# Table of ionisation energy, minimum direct gap and electron affinity for films that contain silicon

We calculated the ionisation energy, minimum direct gap and electron affinity of 9 films that contain silicon with PBE, using CP2K 2026.2, and collected the results in this table. These calculations start from structures that were relaxed with PBEsol beforehand.

| crystal | crystal structure | film | ionisation energy (eV) | minimum direct gap (eV) | electron affinity (eV) |
|---|---|---|---|---|---|
| SiGe3Sn2(010) | Cm | 4.2 Å, H-capped | 4.660 | 1.997 | 2.83 |
| HfSiC2(11-20) | R3m | 9.8 Å | 3.701 | 0.977 | 2.88 |
| MgSiN2(11-20) | P3m1 | 9.3 Å | 4.755 | 1.774 | 2.98 |
| SrCaAl4Si4(11-20) | – | 8 Å, Sr at the surface | 3.591 | 0.656 | 3.24 |
| TiSiC2(11-20) | P6_3mc | 7.9 Å | 4.166 | 0.984 | 3.24 |
| Mg4SiGe(11-20) | R-3m | 4.5 Å | 3.777 | 0.452 | 3.32 |
| SiGe2Sn(11-20) | P3m1 | 8.2 Å, H-capped | 4.760 | 1.417 | 3.48 |
| Si3Ge(11-20) | R3m | 11.6 Å, H-capped | 4.596 | 1.067 | 3.53 |
| SiGe(010) | Ama2 | 16.6 Å, H-capped | 4.654 | 0.839 | 3.82 |

Among these, SiGe2Sn(11-20) has the highest ionisation energy (4.760 eV) and SrCaAl4Si4(11-20) has the lowest ionisation energy (3.591 eV). Crystals with a larger minimum direct gap tend to have a higher ionisation energy as well. SiGe3Sn2(010) and SiGe2Sn(11-20) go against the trend. With 1.997 eV against 1.417 eV, SiGe3Sn2(010) has the larger minimum direct gap, yet its ionisation energy of 4.660 eV is lower than the 4.760 eV of SiGe2Sn(11-20). For the 5 crystals that contain germanium, the mean ionisation energy comes to 4.489 eV. The remaining crystals average 4.053 eV.